The minimum direct gaps shown here were calculated for 14 crystals that contain silicon with the unnamed plane-wave code at the HSE03 level. The geometries come from a prior relaxation with PBEsol. The mean atomic mass needs no calculation, since it follows from each formula.

```
crystal,minimum direct gap (eV),mean atomic mass (u)
MoSiSn (P3_212),0.75,80.92
Si9Ge5 (R3m),1.42,43.99
HfSiC2 (P6_3mc),1.58,57.65
TiPdSi (half-Heusler),1.93,60.79
SnSiO4 (Cmmm),3.74,35.13
In2SiGeO7 (Cm),4.08,40.21
MnSiN2 (Pna2_1),4.09,27.76
Si3Ge3N8 (C2),4.36,29.59
ZnSiN2 (Pna2_1),4.93,30.37
Mg2TiSiO6 (R3),5.04,22.06
Al2SiGeO7 (Cm),5.34,24.24
Mg2SiGeO6 (R3),6.45,24.53
Mg2HfSiO6 (R3),6.52,35.12
Si3CO8 (C2),7.58,18.69
```

The minimum direct gap ranges from 0.75 eV for MoSiSn to 7.58 eV for Si3CO8. For most crystals, the higher the mean atomic mass, the smaller the minimum direct gap. Mg2HfSiO6 and MnSiN2 go against this. Mg2HfSiO6 has the higher mean atomic mass (35.12 u against 27.76 u), yet its minimum direct gap, 6.52 eV, is larger than that of MnSiN2, 4.09 eV.